Phosphorus vacancies compared by defect formation energy, maximum shift of a host atom and outward shift of the neighbours

The table lists defect formation energy, maximum shift of a host atom and outward shift of the neighbours for 10 phosphorus vacancies. All values were calculated with PET-OMat-S in UPET.

```
crystal,crystal structure,defect,defect formation energy (eV),max. shift of a host atom (Å),mean outward shift of neighbours (Å)
K4ZnP2,R-3m,"P vacancy, +1% biaxial strain in the (0001) plane, cell of 27 atoms",2.201,0.263,-0.263
In3AsP2,Pmm2,"P vacancy (site 1 of 3), cell of 23 atoms",2.065,0.166,-0.154
AlGa2AsP2,P3m1,"P vacancy (next to 1 Al and 3 Ga), cell of 23 atoms",3.177,0.433,-0.147
Al2Ga3P5,R3m,"P vacancy (site 2 of 5), cell of 29 atoms",3.851,0.133,-0.124
B2PN,P3m1,"P vacancy, cell of 35 atoms",2.406,0.332,-0.112
Al4GaP5,Cm,"P vacancy (site 2 of 5), cell of 29 atoms",3.673,0.143,-0.111
Al6GaP7,Cm,"P vacancy (site 6 of 7), cell of 41 atoms",3.653,0.180,-0.101
BaRu2P2,I4/mmm,"P vacancy, cell of 24 atoms",4.441,0.045,0.003
Al5Ga2InAs2P6,P1,"P vacancy (site 3 of 6), cell of 31 atoms",3.570,1.025,0.099
BP,zinc blende,"P vacancy, cell of 53 atoms",5.604,0.103,0.103
```

In most cases, the defect formation energy is higher when the outward shift of the neighbours is larger. This is a tendency, not a law. The P vacancy in Al5Ga2InAs2P6 goes against this. Its outward shift of the neighbours is larger than that of the P vacancy in Al2Ga3P5, 0.099 Å against -0.124 Å. Yet its defect formation energy is lower: 3.570 eV against 3.851 eV. For these defects, the charge is zero. Their energies are given for exchange of atoms with the pure elements.